### Crystals of four elements: mean nearest-neighbour distance and formation energy

This log entry collects the mean nearest-neighbour distance and formation energy of 9 crystals of four elements, calculated at the PBE level in VASP 6.6.1.

```
crystal	structure	mean nearest-neighbour distance (Å)	formation energy (eV/atom)
ZrPt2SnS8	C2/m	2.4458	-0.60
Sc2GaInN4	C2	2.2161	-0.81
LiCrSeS	R3m	2.4989	-0.91
Zn2GeAsP	P4mm	2.5338	0.10
Ba2SrSn3O9	P4/mmm	2.2457	-2.17
Sc4GaInN6	Pmmn	2.2075	-1.17
KSnAsCl2	P-6m2	2.7976	-0.84
ScZn3GaO6	R3m	1.9999	-1.90
SnPb3Te3S	P4/mmm	3.1031	-0.35
```

The highest formation energy in the table belongs to Zn2GeAsP (0.10 eV/atom), the lowest formation energy to Ba2SrSn3O9 (-2.17 eV/atom). There is a general tendency for a larger mean nearest-neighbour distance to come with a higher formation energy. Compared with Sc2GaInN4, LiCrSeS has a larger mean nearest-neighbour distance, 2.4989 Å against 2.2161 Å, and nevertheless a lower formation energy, -0.91 eV/atom against -0.81 eV/atom. A further pair goes against the trend as well. Compared with Sc4GaInN6, Ba2SrSn3O9 has the larger mean nearest-neighbour distance, 2.2457 Å against 2.2075 Å, but its formation energy, at -2.17 eV/atom, is lower than the -1.17 eV/atom of Sc4GaInN6.